Using the unnamed code with PBEsol, I obtained the elastic constant C13 and maximum zone-centre phonon frequency without LO shift of 11 crystals of two elements, listed in the table below.

| crystal | structure | C13 (GPa) | max. phonon at Γ, no LO shift (cm⁻¹) |
|---|---|---|---|
| WSi2 | P6_222 | 148.6 | 419.36 |
| Ti4Al3 | P6_3/m | 78.1 | 353.18 |
| ZrHf5 | P-6m2 | 72.5 | 134.70 |
| Pd3Si2 | P-3m1 | 143.9 | 299.29 |
| TaMo2 | CdI2 type | 201.4 | 232.27 |
| AuSn | NiAs type | 65.7 | 163.26 |
| In2Ir | P4/mmm | 85.0 | 203.03 |
| PtSe | P4_2/mmc | 114.5 | 284.73 |
| PtPb | NiAs type | 79.2 | 169.75 |
| Cu5Ag | P4/mmm | 144.2 | 250.23 |
| InAg5 | R32 | 74.8 | 167.61 |

Of the crystals in the table, TaMo2 has the highest elastic constant C13 (201.4 GPa) and AuSn the lowest (65.7 GPa). In general, the maximum zone-centre phonon frequency without LO shift is higher where the elastic constant C13 is higher, though not in every case. This does not hold for TaMo2 and Ti4Al3. Although the elastic constant C13 of TaMo2 is higher (201.4 GPa compared with 78.1 GPa), its maximum zone-centre phonon frequency without LO shift of 232.27 cm⁻¹ is lower than the 353.18 cm⁻¹ of Ti4Al3. Although their elastic constants C13 are almost equal, at 78.1 GPa for Ti4Al3 and 79.2 GPa for PtPb, the maximum zone-centre phonon frequency without LO shift differs clearly: 353.18 cm⁻¹ against 169.75 cm⁻¹.